**Change in volume per atom and distance to the site's neighbours of point defects in crystals that contain selenium**

The change in volume per atom and distance to the site's neighbours given here for 9 point defects in crystals that contain selenium are results of rev-vdW-DF2 calculations carried out with VASP.

| crystal | crystal structure | defect | change in volume (%) | mean distance to neighbours (Å) |
|---|---|---|---|---|
| TiPtSe2S2 | P3m1 | 12.5% Cl | −2.7 | 2.518 |
| SiSe2 | Ibam | 25% Al, +1% biaxial strain in the (100) plane | −4.4 | 2.406 |
| BiSe | P-3m1 | Pb-doped, cell of 36 atoms | −0.1 | 3.129 |
| AlSe | P-6m2 | S-doped, cell of 32 atoms | −0.8 | 2.353 |
| Sn2SeS3 | P3m1 | 25% Bi | 0.9 | 3.350 |
| GeSnSe4 | P2/m | P-doped, cell of 24 atoms | −3.7 | 2.541 |
| Ga2TeSe | P6_3mc | Sb-doped, +0.8% biaxial strain in the (0001) plane, cell of 32 atoms | −0.6 | 2.636 |
| WMo3Te5Se3 | P3m1 | Br-doped, cell of 36 atoms | 0.2 | 2.674 |
| BiSbTeSe2 | R3m | 14.3% Ti | −0.3 | 2.740 |

Crystals with a larger change in volume per atom tend to have a larger distance to the site's neighbours as well. This does not hold for S-doped AlSe and P-doped GeSnSe4. The change in volume per atom of S-doped AlSe is larger, −0.8 % against −3.7 %, while its distance to the site's neighbours is smaller, 2.353 Å against 2.541 Å. Among the crystals listed, the distance to the site's neighbours is largest for Sn2SeS3 with 25% Bi at 3.350 Å and smallest for S-doped AlSe at 2.353 Å.